**On the Debye temperature, longitudinal speed of sound and Young's modulus of crystals of space group Pm**

The following table holds the Debye temperature, longitudinal speed of sound and Young's modulus of 7 crystals of space group Pm. Each value was obtained from a MACE-MPA-0 calculation in MACE 0.3.16.

| crystal | elastic Debye temperature (K) | longitudinal speed of sound (km/s) | Young's modulus (GPa) |
|---|---|---|---|
| Sc3Al3Ga2N8 | 600.0 | 7.83 | 178.39 |
| TiNbWN3 | 589.7 | 7.37 | 386.01 |
| ZrTi2TaSi4 | 503.8 | 6.62 | 231.53 |
| Nb7NiSi8 | 412.2 | 6.28 | 160.81 |
| Co2NiPtB4 | 430.2 | 6.11 | 190.12 |
| Al2In2BiP3 | 229.3 | 4.27 | 52.14 |
| AlSb3As2P2 | 197.7 | 3.49 | 40.46 |

Among these crystals, TiNbWN3 reaches the highest Young's modulus. The crystal with the lowest Young's modulus is AlSb3As2P2. The Debye temperature and the Young's modulus mostly rise together in this table. One exception is Sc3Al3Ga2N8. Its Debye temperature of 600.0 K exceeds the 503.8 K of ZrTi2TaSi4, but its Young's modulus (178.39 GPa) is lower than that of ZrTi2TaSi4 (231.53 GPa). Sc3Al3Ga2N8 and TiNbWN3 match closely in Debye temperature, at 600.0 K and 589.7 K respectively. Their Young's moduli, 178.39 GPa and 386.01 GPa, do not. For the 3 crystals that contain aluminium, the mean Young's modulus is 90.33 GPa. It is 242.12 GPa for all other crystals.